The table lists the cohesive energies of 8 crystals that contain tantalum, calculated with LDA in the unnamed plane-wave code. The column of mean atomic mass is determined by the formula, not by the calculations.

| crystal | mean atomic mass (u) | cohesive energy (eV/atom) |
|---|---|---|
| TaSe2 (P-3m1) | 112.96 | 6.37 |
| Ta2H (C222) | 120.97 | 7.44 |
| BaTaO3 (Pm-3m) | 73.26 | 7.94 |
| TaP (I4_1md) | 105.96 | 8.05 |
| Ta2O5 (C2/m) | 63.13 | 8.42 |
| Ta2O5 (Cmmm) | 63.13 | 8.60 |
| Ta2O5 (Pbam) | 63.13 | 8.60 |
| TaN (Fm-3m) | 97.48 | 8.96 |

Crystals with a higher cohesive energy tend to have a lower mean atomic mass. Compared with Ta2O5 (C2/m), TaN has a higher cohesive energy (8.96 eV/atom against 8.42 eV/atom) but a higher mean atomic mass (97.48 u against 63.13 u), contrary to the trend. The cohesive energy spans from 6.37 eV/atom for TaSe2 to 8.96 eV/atom for TaN.